### Crystals with the hcp structure: lattice parameter c and elastic constant C12

Below are calculated values of lattice parameter c and elastic constant C12 for 12 crystals with the hcp structure. The calculations used MACE-MPA-0 in MACE 0.3.16.

| crystal | c (Å) | C12 (GPa) |
|---|---|---|
| Na | 6.086 | 7.2 |
| Sc | 5.108 | 13.4 |
| Mg | 5.176 | 28.3 |
| Zn | 4.985 | 55.5 |
| Ag | 4.815 | 69.8 |
| Hf | 5.058 | 81.9 |
| Be | 3.538 | 90.2 |
| Cu | 4.211 | 117.8 |
| Co | 4.026 | 152.9 |
| Ni | 4.060 | 166.6 |
| Ru | 4.301 | 198.9 |
| Os | 4.327 | 223.8 |

Of all entries, Os shows the highest elastic constant C12 (223.8 GPa). The lowest elastic constant C12 belongs to Na (7.2 GPa). The lattice parameter c tends to fall as the elastic constant C12 rises. Some crystals do not follow this. Compare Os with Be. The elastic constant C12 of Os is higher, at 223.8 GPa versus 90.2 GPa. Its lattice parameter c, at 4.327 Å versus 3.538 Å, is larger all the same.